The table below lists the band gap and lattice parameter a of 10 crystals of space group P-43m that contain selenium, all calculated with PBEsol in GPAW 26.7.0. Band gaps calculated with PBEsol are usually smaller than measured ones.

| crystal | band gap (eV) | a (Å) |
|---|---|---|
| ZnBe3Se4 | 2.559 | 5.268 |
| Zr3HfSe8 | 0.423 | 6.524 |
| NaLi7Se4 | 2.920 | 6.097 |
| Cu3SbSe4 | 0.000 | 5.422 |
| Mg3ZnSe4 | 2.090 | 5.861 |
| Zn3CdSe4 | 0.989 | 5.743 |
| Be4Te3Se | 1.814 | 5.496 |
| Zn3BeSe4 | 1.862 | 5.508 |
| Hg4Te3Se | 0.000 | 6.421 |
| Na7LiSe4 | 2.101 | 6.688 |

The lattice parameter a ranges from 5.268 Å for ZnBe3Se4 to 6.688 Å for Na7LiSe4. For these crystals, the band gap and the lattice parameter a appear to be unrelated.